# Calculated band gap and formation energy of crystals of space group P-6 that contain sulfur

The following table contains the band gap and formation energy of 7 crystals of space group P-6 that contain sulfur. None of the values are measured. They were obtained from calculations with PBE in CP2K.

| crystal | band gap (eV) | formation energy (eV/atom) |
|---|---|---|
| ZnW6SiS6 | 0.000 | -0.139 |
| Ca2Hg2CS | 0.000 | -0.108 |
| Ba2CuS3 | 0.000 | -1.150 |
| Ba2MnS3 | 0.221 | -1.382 |
| Ba2ZnS3 | 1.135 | -1.418 |
| Ba2MgS3 | 1.341 | -1.546 |
| LiY3TeSeS3 | 1.493 | -1.475 |

In general, the formation energy is lower where the band gap is larger, with some exceptions. The comparison of LiY3TeSeS3 with Ba2MgS3 runs against this pattern. Although LiY3TeSeS3 has a larger band gap (1.493 eV versus 1.341 eV), its formation energy of -1.475 eV/atom is higher than that of Ba2MgS3 (-1.546 eV/atom).

With PBE, calculated band gaps generally fall below the measured values.